Here 18 crystals that contain manganese are compared by their net spin moment per atom, formation energy and density, each value calculated with rev-vdW-DF2 as implemented in VASP 6.6.1.

```
crystal,structure,net moment per atom (μB),formation energy (eV/atom),density (g/cm³)
MnFeTeSe,Pmm2,0.909,-0.18,6.667
MnSbSe3,C2/m,0.000,-0.26,5.723
Mn2As2CO2,C2/m,0.000,-0.28,4.442
MnGeSeS,Pm,1.214,-0.32,4.995
MnBeAsCl,Cm,0.000,-0.40,4.044
MnSeS,P2/m,0.902,-0.57,4.968
MnS2,Pa-3,0.334,-0.67,4.763
MnI2,C2/m,0.000,-0.68,5.233
MnIrBr6,C2/c,0.500,-0.71,5.630
Mn2CN2O2,C2/m,0.000,-0.77,4.217
MnBiSO2,Pmm2,0.000,-0.99,7.549
Mn2Sb2O5,P-3m1,1.108,-1.10,5.856
MnH2O2,P-3m1,1.000,-1.15,3.343
MnGeO2,C2/m,1.159,-1.18,5.428
MnSnBr2O2,Pmm2,0.000,-1.29,5.022
Mn2GePbO6,P4mm,0.597,-1.52,6.821
MnBiO3,R3m,0.800,-1.58,8.258
MnSb2F12,P-1,0.333,-2.35,4.212
```

Comparing net spin moment per atom with density row by row, no consistent pattern appears. Of all entries, MnBiO3 shows the highest density (8.258 g/cm³), while MnH2O2 shows the lowest (3.343 g/cm³).

Not all of the crystals here need be makeable, and calculations of this kind cannot settle that. Some exist only on paper.